## Crystals of space group P4/mmm and their mean nearest-neighbour distance and density

We use UPET 0.3.1 with PET-OMAD-S to calculate the mean nearest-neighbour distance and density of 9 crystals of space group P4/mmm. The table shows the results. Unlike the other columns, the mean atomic mass is not a calculated result but follows from the formula.

```
crystal	mean nearest-neighbour distance (Å)	density (g/cm³)	mean atomic mass (u)
Ca2TiSnO6	2.09	4.7	34
Ti2GePbO6	2.09	6.7	47
Zr4CN3	2.27	7.2	52
WSnO4	2.13	9.7	61
ZrMoSiGe	2.67	7.4	72
MgPbSe2	2.92	6.5	97
CsGeIBr2	3.00	4.7	98
ZnCdPt2	2.69	15.4	142
TaRh2Ir	2.73	16.8	145
```

The mean nearest-neighbour distance and the mean atomic mass mostly rise together: a larger mean nearest-neighbour distance usually comes with a higher mean atomic mass. The trend breaks for MgPbSe2 and ZnCdPt2. Although the mean nearest-neighbour distance of MgPbSe2 is larger (2.92 Å, compared with 2.69 Å for ZnCdPt2), the mean atomic mass of MgPbSe2 is lower (97 u, compared with 142 u).

CsGeIBr2 and TaRh2Ir also break the trend. The mean nearest-neighbour distance of CsGeIBr2 is larger (3.00 Å versus 2.73 Å), yet CsGeIBr2 has a lower mean atomic mass, 98 u against 145 u. ZrMoSiGe and ZnCdPt2 have nearly the same mean nearest-neighbour distance (2.67 Å and 2.69 Å), but their mean atomic masses differ clearly (72 u and 142 u).